Calculated band gaps across crystals of three elements

Using MGGAC in VASP, we calculated the band gaps of 11 crystals of three elements, and the results are listed below. The geometries come from an earlier relaxation with r2SCAN+D3(BJ). The mean atomic mass is not a calculated result. It follows directly from the formula.

| crystal | structure | band gap (eV) | mean atomic mass (u) |
|---|---|---|---|
| Sb2Te2Se | P-1 | 0.620 | 115.54 |
| SnSeS | P2/m | 1.652 | 76.58 |
| TaMoS4 | P-6m2 | 0.000 | 67.52 |
| ZrSeS | P6_3mc | 1.289 | 67.42 |
| GeSeS | P2/m | 0.665 | 61.22 |
| InPS4 | I222 | 2.906 | 45.67 |
| ZrSiS4 | P2/m | 0.258 | 41.26 |
| AlPS4 | I222 | 3.320 | 31.03 |
| Te3H8C16 | P2_12_12_1 | 2.427 | 21.59 |
| H8Se3C16 | P2_12_12_1 | 2.969 | 16.19 |
| H8C16O3 | P2_12_12_1 | 3.322 | 9.19 |

In most cases, the crystals with a larger band gap show a lower mean atomic mass. Counterexample: SnSeS, band gap 1.652 eV, mean atomic mass 76.58 u, against ZrSiS4, band gap 0.258 eV, mean atomic mass 41.26 u. The band gap is larger for SnSeS, the mean atomic mass higher. The 3 crystals that contain carbon have a mean band gap of 2.906 eV. The rest average 1.339 eV. For band gap, the extremes are H8C16O3 (3.322 eV), with the largest value, and TaMoS4 (0.000 eV), with the smallest value.